# Table of defect formation energy and outward shift of the neighbours for point defects in crystals that contain indium

Listed here are 18 point defects in crystals that contain indium with their defect formation energy and outward shift of the neighbours, as calculated with PET-OMat-S in UPET 0.3.1.

\begin{tabular}{lrrrr}
\hline
crystal & crystal structure & defect & defect formation energy (eV) & mean outward shift of neighbours (Å) \\
\hline
AlGaIn2N4 & I-4 & Al vacancy, cell of 31 atoms & 9.2 & 0.32 \\
GaInN2 & R3m & Ga vacancy, cell of 27 atoms & 6.6 & 0.34 \\
Al3InN4 & P3m1 & N vacancy (site 3 of 4), cell of 31 atoms & 4.5 & 0.01 \\
Sc2AlIn2N5 & C2/m & In vacancy, cell of 29 atoms & 3.7 & 0.11 \\
AlInP2 & R3m & P vacancy (next to 3 Al and 1 In), cell of 27 atoms & 3.3 & 0.02 \\
Al6InSb7 & R3m & Sb vacancy (site 1 of 7), cell of 41 atoms & 3.3 & -0.28 \\
GaInSbAs & P3m1 & Ga vacancy (next to 4 As), cell of 31 atoms & 2.5 & -0.10 \\
CuInS2 & P6\_3/mmc & S vacancy, cell of 31 atoms & 2.3 & -0.15 \\
ScInN2 & R-3m & N vacancy, −2\% biaxial strain in the (0001) plane, cell of 27 atoms & 2.3 & 0.00 \\
GaIn2SbP2 & P3m1 & P vacancy (next to 1 Ga and 3 In), cell of 23 atoms & 2.1 & -0.24 \\
InNi3Sn2 & P6/mmm & In vacancy, cell of 35 atoms & 1.8 & 0.05 \\
GaIn3As4 & P-43m & As-on-In antisite, cell of 32 atoms & 1.4 & -0.03 \\
In2SnTe & I-42d & Sn-on-Te antisite, cell of 32 atoms & 1.4 & -0.13 \\
AlInBN3 & Cm & B-on-Al antisite (site 2 of 2), cell of 36 atoms & 1.2 & -0.09 \\
InN & rock salt & N vacancy, cell of 31 atoms & 1.1 & 0.02 \\
YSc2InN4 & I-4m2 & Y-on-Sc antisite (site 1 of 2), cell of 32 atoms & 0.4 & 0.07 \\
Al2InSb3 & I-4m2 & In-on-Al antisite, cell of 30 atoms & 0.1 & 0.13 \\
AlGa2In2As5 & R3m & Al-on-In antisite (site 1 of 2), cell of 40 atoms & -0.6 & -0.14 \\
\hline
\end{tabular}

Knowing the outward shift of the neighbours of a crystal in this table tells little about its defect formation energy. The 8 crystals that contain nitrogen have a mean outward shift of the neighbours of 0.10 Å. The others average -0.09 Å. The largest outward shift of the neighbours in the table belongs to the Ga vacancy in GaInN2 (0.34 Å), the smallest to the Sb vacancy in Al6InSb7 (-0.28 Å).